The table below lists the formation energy, density of states near the Fermi level and density of 14 crystals that contain aluminium, all calculated with PBE in VASP.

```
crystal      structure  formation energy (eV/atom)  DOS within 0.2 eV of the Fermi level (states/eV per atom)  density (g/cm³)
VAlCoCu           P4mm                     −0.2136                                                       0.83              6.7
AlCu            P4/nmm                     −0.0785                                                       0.37              5.4
AlW2Si3           P4mm                     −0.2929                                                       0.35              9.4
MnAl2Cu         P4/mmm                     −0.2541                                                       0.41              5.4
TaAlCoCu          P4mm                     −0.2498                                                       0.65             10.2
AlAg3            Fm-3m                     −0.0397                                                       0.28              8.5
Al4Cu             R-3m                     −0.0531                                                       0.37              3.7
Al3CoNiRu         P4mm                     −0.6467                                                       0.41              6.6
Al3Co2Ag            Cm                     −0.2227                                                       0.54              6.2
TiNbAl5Co       P4/mmm                     −0.2853                                                       0.68              4.6
Al3Ga2As3N2        R3m                     −0.2721                                                       0.07              4.3
LaTiAl2O6         P3m1                     −2.5903                                                       0.23              5.1
NbAl4Mo           F222                     −0.1707                                                       0.83              5.1
MgAl              R-3m                      0.0287                                                       0.42              2.2
```

Across this set, knowing the formation energy of a crystal says little about its density. At the top of the range, the density of TaAlCoCu is highest, at 10.2 g/cm³. At the bottom sits MgAl, with 2.2 g/cm³. Close in formation energy (−0.2541 eV/atom and −0.2498 eV/atom), MnAl2Cu and TaAlCoCu still end up well apart in density (5.4 g/cm³ and 10.2 g/cm³).